## Films with (100) faces and their calculated mean nearest-neighbour distance and surface energy

Gathered in the table are 15 films with (100) faces, together with their mean nearest-neighbour distance and surface energy as calculated with SevenNet 0.13.0 using SevenNet-l3i5.

```
crystal          crystal structure    film  mean nearest-neighbour distance (Å)  surface energy (J/m²)
Cu2SiTe3(100)                 Imm2   4.2 Å                                2.509                    0.3
GeO2(100)                   rutile   6.7 Å                                1.867                    0.8
Mg5Te2S3(100)                I-4m2   8.6 Å                                2.514                    0.4
TiO2(100)                     C2/m  17.6 Å                                1.859                    0.7
NiSi(100)                     Pnma   7.6 Å                                2.298                    1.9
ZrHfO4(100)                   Pmmn   3.6 Å                                2.009                    0.8
GaAlAs2(100)                Pmn2_1   8.0 Å                                2.459                    0.6
MnCo2WP2(100)               Pmn2_1   7.1 Å                                2.273                    2.1
Mn2FeSn(100)                  Ama2   4.2 Å                                2.502                    1.0
SnO2(100)                   rutile  12.1 Å                                2.065                    1.1
TiSi(100)                     Cmmm   3.6 Å                                2.674                    1.5
RhO2(100)                   rutile  11.2 Å                                1.953                    1.4
LaScO3(100)                   Pnma   8.6 Å                                2.125                    1.0
Al4CoNiRu2(100)             I4/mmm   6.2 Å                                2.471                    1.9
BaCa5(100)                    C2/m   9.8 Å                                3.898                    0.2
```

The mean nearest-neighbour distance spans the range from 1.859 Å for TiO2(100) to 3.898 Å for BaCa5(100). Within this table, the surface energy and the mean nearest-neighbour distance show no clear relation to each other.